**Crystals of space group Cm: calculated maximum zone-centre phonon frequency without LO shift and mean nearest-neighbour distance**

I ran SevenNet-0 calculations in SevenNet for 7 crystals of space group Cm and collected their maximum zone-centre phonon frequency without LO shift and mean nearest-neighbour distance in the table below. These results say nothing about whether each crystal can be made. Some of the listed ones exist only on paper.

| crystal | max. phonon at Γ, no LO shift (cm⁻¹) | mean nearest-neighbour distance (Å) |
|---|---|---|
| ScAlGa2O6 | 718.1 | 1.89 |
| Zr3GeO8 | 769.6 | 2.01 |
| Ba3HfAl2O8 | 731.8 | 2.07 |
| Ga7As2P3N2 | 367.0 | 2.23 |
| Zn5Cd3Se3S5 | 284.0 | 2.43 |
| Si2Ge2Sn | 393.8 | 2.45 |
| Mg3HgS4 | 314.5 | 2.48 |

Crystals with a larger mean nearest-neighbour distance tend to have a lower maximum zone-centre phonon frequency without LO shift, though not in every case. An example against the trend: Zr3GeO8 has a larger mean nearest-neighbour distance than ScAlGa2O6, 2.01 Å compared with 1.89 Å, and still a higher maximum zone-centre phonon frequency without LO shift, 769.6 cm⁻¹ compared with 718.1 cm⁻¹. I find the largest mean nearest-neighbour distance for Mg3HgS4, 2.48 Å, and the smallest mean nearest-neighbour distance for ScAlGa2O6, 1.89 Å.